Point defects in crystals that contain carbon: defect formation energy, maximum shift of a host atom and density of states near the Fermi level

The table lists the defect formation energy, maximum shift of a host atom and density of states near the Fermi level of 13 point defects in crystals that contain carbon, which we calculate with r2SCAN in VASP.

```
crystal,crystal structure,defect,defect formation energy (eV),max. shift of a host atom (Å),DOS within 0.4 eV of the Fermi level (states/eV per atom)
TiNbC2,R-3m,"Nb vacancy, cell of 27 atoms",6.20,0.08,0.2
Ti3NbC2,Imm2,"Nb vacancy, cell of 23 atoms",4.31,0.10,0.6
NbC,rock salt,"C vacancy, cell of 31 atoms",-0.98,0.12,0.4
Zr2Ti2CN3,R3m,"Ti vacancy (next to 6 N), cell of 31 atoms",3.51,0.13,0.3
Hf4C3N,Pm-3m,"Hf vacancy (next to 4 C and 2 N), cell of 31 atoms",6.81,0.13,0.2
HfNbCN,R3m,"Nb vacancy, cell of 27 atoms",3.05,0.13,0.2
Zr2TaC2N,I4/mmm,"N vacancy, cell of 29 atoms",2.43,0.13,0.3
HfTaNbC3,Imm2,"Ta vacancy, cell of 29 atoms",5.36,0.14,0.2
NbVC2,R-3m,"Nb vacancy, cell of 27 atoms",4.27,0.15,0.4
TaNbCN,R3m,"Nb vacancy, cell of 27 atoms",1.84,0.16,0.3
SiGe2C,P-4m2,"Si-on-C antisite, cell of 32 atoms",-1.65,0.30,0.0
Si7C,Amm2,"Si vacancy (site 5 of 5), cell of 31 atoms",2.12,0.48,0.2
W2C,P-31m,"W interstitial, cell of 28 atoms",6.85,1.54,0.4
```

We find no clear link between the density of states near the Fermi level and the maximum shift of a host atom in this set.

All defects here carry no charge. Their energies assume that atoms are exchanged with the pure elements.